This table covers 8 crystals of space group P-4m2. The columns give shear modulus, lattice parameter a and Poisson's ratio, calculated with PBEsol+D3(BJ) using SIESTA 5.4.2.

```
crystal  shear modulus (GPa)  a (Å)  Poisson's ratio
Ga2AsP                  47.1  3.920            0.248
In2AsP                  29.2  4.220            0.302
CdZnS2                  23.5  3.909            0.376
MgCdS2                  16.3  4.065            0.380
ZnHgSe2                 15.9  4.107            0.400
MgCdSe2                 13.7  4.256            0.382
HgCdSe2                 11.7  4.279            0.415
MgCdTe2                 10.7  4.554            0.379
```

- The shear modulus ranges from 10.7 GPa for MgCdTe2 to 47.1 GPa for Ga2AsP.
- Sorting by the shear modulus roughly sorts the crystals by the lattice parameter a in reverse.
- In2AsP and MgCdS2 go against the tendency. The shear modulus is higher for In2AsP, at 29.2 GPa against 16.3 GPa. Its lattice parameter a is still larger, at 4.220 Å against 4.065 Å.